The following table reports calculated values of the maximum gap near the Fermi level and maximum atomic spin moment for 8 cadmium-doped crystals, obtained at the PBE level in CP2K 2026.2. All crystals were first relaxed at the PBEsol level, and these structures were then used throughout.

```
crystal    crystal structure                                                                 defect  max. gap near the Fermi level (eV)  max. spin moment of an atom (μB)
LiCl                    Immm    Cd-doped, +1.5% biaxial strain in the (110) plane, cell of 54 atoms                               3.834                              0.79
LiMgVO4                 Cmcm                                             Cd-doped, cell of 28 atoms                               2.899                              0.61
TaNbAl2O8                 Cm                                             Cd-doped, cell of 36 atoms                               3.114                              0.35
ScAlN2                    Cm  Cd-doped, +1.5% biaxial strain in the (10-10) plane, cell of 36 atoms                               2.606                              0.26
AlBiO3                   R3c                                             Cd-doped, cell of 40 atoms                               2.446                              0.20
AlN                 wurtzite                                             Cd-doped, cell of 36 atoms                               3.552                              0.19
NaTlO2                  R-3m                                             Cd-doped, cell of 28 atoms                               0.696                              0.14
AlGaIn2O6              P-6m2                                             Cd-doped, cell of 30 atoms                               1.726                              0.11
```

The largest maximum gap near the Fermi level in the set belongs to Cd-doped LiCl (3.834 eV), and the smallest to Cd-doped NaTlO2 (0.696 eV). The data suggest that the maximum atomic spin moment is generally larger in crystals whose maximum gap near the Fermi level is larger.

A counterexample is provided by Cd-doped AlN, whose maximum gap near the Fermi level is larger than that of Cd-doped LiMgVO4 (3.552 eV against 2.899 eV) while its maximum atomic spin moment is smaller (0.19 μB against 0.61 μB). A mean maximum gap near the Fermi level of 2.176 eV is found for the 5 crystals that contain oxygen, whereas the others reach an average of 3.331 eV.